# Calculated Poisson's ratio, density of states near the Fermi level, mean nearest-neighbour distance and Debye temperature for crystals that contain tantalum

This table gives 12 crystals that contain tantalum with their Poisson's ratio, density of states near the Fermi level, mean nearest-neighbour distance and Debye temperature, calculated in SIESTA 5.4.2 with LDA.

```
crystal             Poisson's ratio  DOS within 0.2 eV of the Fermi level (states/eV per atom)  mean nearest-neighbour distance (Å)  elastic Debye temperature (K)
TaN (WC type)                  0.22                                                       0.04                               2.1997                          628.6
Ba2TaPO6 (P4/mmm)              0.25                                                       0.06                               2.1354                          502.7
Ta2VN3 (R32)                   0.22                                                       0.07                               2.1410                          694.4
Hf3TaC4 (Pm-3m)                0.20                                                       0.18                               2.2620                          579.1
TaC (rock salt)                0.23                                                       0.30                               2.2058                          605.9
TaSiC2 (R3m)                   0.31                                                       0.38                               1.9469                          500.9
TaVN2 (P-3m1)                  0.24                                                       0.40                               2.0986                          701.5
Ta3W5 (Pmmm)                   0.32                                                       0.47                               2.7350                          331.8
HfTaSi2 (P4/mmm)               0.32                                                       0.53                               2.5722                          324.5
TaW (CsCl type)                0.35                                                       0.63                               2.7599                          292.1
TaNbGe2 (P4/mmm)               0.33                                                       0.67                               2.5875                          328.6
TaFe3 (Cu3Au type)             0.33                                                       1.11                               2.5354                          427.3
```

Debye temperature is highest for TaVN2 (701.5 K) and lowest for TaW (292.1 K). On the whole, Poisson's ratio runs against Debye temperature: the higher the Debye temperature, the lower the Poisson's ratio, with exceptions. TaVN2 and Hf3TaC4 go against this: TaVN2 has the higher Debye temperature (701.5 K against 579.1 K) but the higher Poisson's ratio (0.24 against 0.20). The 3 crystals that contain nitrogen have a mean Debye temperature of 674.8 K, the rest 432.5 K. Ba2TaPO6 and TaSiC2 have nearly equal Debye temperature (502.7 K, 500.9 K) but clearly different Poisson's ratio (0.25, 0.31).